Calculated net spin moment per atom and formation energy of crystals of space group Amm2

Every value in the table below is a calculated one: VASP 6.6.1 was used with PBE to obtain the net spin moment per atom and formation energy of 19 crystals of space group Amm2.

| crystal | net moment per atom (μB) | formation energy (eV/atom) |
|---|---|---|
| Ca5Fe17Ge8 | 1.10 | -0.14 |
| Sr5Ni17Ge8 | 0.00 | -0.38 |
| ZrMnCr | 0.00 | -0.11 |
| VMn3Mo2C4 | 0.00 | 0.16 |
| Mn5Rh8C4 | 0.30 | 0.26 |
| WMoO5 | 0.14 | -2.02 |
| NiPdBi2 | 0.00 | -0.10 |
| Ga2FeAg | 0.57 | 0.10 |
| MnCoB2 | 0.44 | -0.40 |
| Rb3KNiHgO4 | 0.20 | -1.10 |
| NbAlCo | 0.00 | -0.38 |
| KScRu2O6 | 0.16 | -1.54 |
| FeNiB | 0.65 | -0.25 |
| TiMnCr | 0.00 | -0.18 |
| TiMnAl | 0.10 | -0.29 |
| La3ZnFe2Ni | 0.00 | -0.08 |
| Cr5Al2Ga11 | 0.10 | -0.01 |
| FeCu2Sn | 0.58 | 0.10 |
| Ta4MnZn3Al4 | 0.21 | -0.25 |

Mn5Rh8C4 stands out with the highest formation energy in the table (0.26 eV/atom), while the lowest formation energy belongs to WMoO5 (-2.02 eV/atom). We looked for a connection between formation energy and net spin moment per atom in these data but found none that is clear. It helps to split the table in two. Of the crystals, 3 contain oxygen, and their mean formation energy is -1.55 eV/atom, whereas the other crystals have a mean of -0.12 eV/atom.